We calculated the transverse speed of sound, elastic constant C12, lattice parameter a and elastic constant C11 of 11 crystals with the half-Heusler structure that contain silicon with PET-OMat-S, using UPET 0.3.1. The results are summarized in the table.

| crystal | transverse speed of sound (km/s) | C12 (GPa) | a (Å) | C11 (GPa) |
|---|---|---|---|---|
| HfNiSi | 3.21 | 92.6 | 5.77 | 293.8 |
| NbNiSi | 2.97 | 143.3 | 5.67 | 256.3 |
| VIrSi | 2.77 | 142.6 | 5.75 | 244.2 |
| VCoSi | 4.08 | 128.0 | 5.42 | 315.0 |
| TiPtSi | 2.84 | 129.2 | 5.90 | 230.7 |
| VFeSi | 3.55 | 129.0 | 5.46 | 268.6 |
| BaSrSi | 1.87 | 8.2 | 7.84 | 54.0 |
| HfVSi | 1.37 | 73.6 | 6.11 | 91.9 |
| TiPdSi | 3.19 | 124.3 | 5.87 | 208.7 |
| TaIrSi | 2.43 | 165.5 | 5.95 | 285.0 |
| CoRuSi | 2.02 | 146.2 | 5.50 | 205.2 |

At 4.08 km/s, the transverse speed of sound of VCoSi is the highest in the set. At the other end is HfVSi, with 1.37 km/s. Crystals with a higher transverse speed of sound tend to have a higher elastic constant C11 as well. The trend does not hold for TiPdSi and TaIrSi. Although TiPdSi has a higher transverse speed of sound (3.19 km/s versus 2.43 km/s), its elastic constant C11 is lower, at 208.7 GPa compared with 285.0 GPa.